We report density and volume per atom of 10 elemental crystals, all computed with PBE+D3 using CP2K 2026.2.

\begin{tabular}{lrr}
\hline
crystal & density (g/cm³) & volume per atom (Å³) \\
\hline
Sn (R-3m) & 6.7 & 29.55 \\
Li (bcc) & 0.6 & 19.10 \\
Se (P3\_121) & 5.1 & 25.72 \\
Bi (R-3m) & 9.7 & 35.86 \\
Sn (I4/mmm) & 7.1 & 27.84 \\
As (Pm-3m) & 6.2 & 20.17 \\
Al (fcc) & 2.8 & 16.04 \\
C (diamond) & 3.5 & 5.67 \\
As (R-3m) & 6.2 & 20.14 \\
Se (P3\_221) & 5.1 & 25.65 \\
\hline
\end{tabular}

Bi has the largest volume per atom (35.86 Å³), C the smallest (5.67 Å³). A larger volume per atom tends to go with a higher density. Compared with C, Li has a larger volume per atom, 19.10 Å³ against 5.67 Å³, but a lower density, 0.6 g/cm³ against 3.5 g/cm³. Likewise, the larger volume per atom of Se (P3_121) relative to As (Pm-3m) (25.72 Å³ vs. 20.17 Å³) coincides with a lower density (5.1 g/cm³ vs. 6.2 g/cm³). The density in g/cm³ is 1.6605 times the mean atomic mass in u divided by the volume per atom in Å³.